## Crystals of space group P4mm: band gap, volume per atom and formation energy

The table below lists the band gap, volume per atom and formation energy of 8 crystals of space group P4mm, calculated with WC in GPAW. The mean atomic mass follows from the formula alone and is not computed.

| crystal | band gap (eV) | mean atomic mass (u) | volume per atom (Å³) | formation energy (eV/atom) |
|---|---|---|---|---|
| NaNbO3 | 1.719 | 32.8 | 12.34 | -2.575 |
| SrTaNO2 | 0.963 | 62.9 | 13.32 | -2.436 |
| BaTaNO2 | 0.923 | 72.9 | 14.00 | -2.410 |
| CaTaNO2 | 1.405 | 53.4 | 13.09 | -2.380 |
| TiAlPt2 | 0.000 | 116.3 | 15.55 | -0.839 |
| Na2Cu2TeSe | 0.178 | 63.3 | 20.42 | -0.522 |
| TiAlCu2 | 0.000 | 50.5 | 13.52 | -0.206 |
| TiAlAg2 | 0.000 | 72.6 | 16.22 | -0.170 |

The largest volume per atom in the table belongs to Na2Cu2TeSe, with 20.42 Å³. The smallest belongs to NaNbO3, with 12.34 Å³. In general, the larger the band gap, the smaller the volume per atom, although the trend is not strict. Compare Na2Cu2TeSe and TiAlPt2: the band gap is 0.178 eV for Na2Cu2TeSe and 0.000 eV for TiAlPt2, so Na2Cu2TeSe has the larger band gap. Its volume per atom, however, is larger: 20.42 Å³ against 15.55 Å³. Split the table into the 4 crystals that contain oxygen and the rest. The mean volume per atom is 13.19 Å³ for the first group and 16.43 Å³ for the second.